For 11 crystals that contain lead, band gaps were calculated with HSE06 using PySCF. The results are given below. Structures used here come from an earlier relaxation with r2SCAN. The column for mean atomic mass is computed from the formula alone.

```
crystal               band gap (eV)  mean atomic mass (u)
SiSnPb2Sb4 (I-4)                0.0                 131.0
Sn3PbSe2S2 (P4/mmm)             0.0                  98.2
Sn2Pb2TeSe3 (P4/mmm)            0.0                 127.0
SiSnPb2As4 (I-4)                0.4                 107.6
HgPb2S3 (Immm)                  0.4                 118.5
CdPbTeSe (R3m)                  0.4                 131.5
SnPb2Se3 (P-3m1)                0.5                 128.3
Hg2PbTe2Se (Imm2)               0.7                 157.1
SnPb3Te4 (Cmmm)                 0.8                 156.3
Cd2Pb2TeSeS2 (Amm2)             1.1                 113.7
HfPbO3 (P4mm)                   3.2                  86.7
```

Within this set, mean atomic mass does not follow band gap in any clear way. Mean band gap: 0.3 eV for the 6 crystals that contain tin, 1.2 eV for the remaining ones.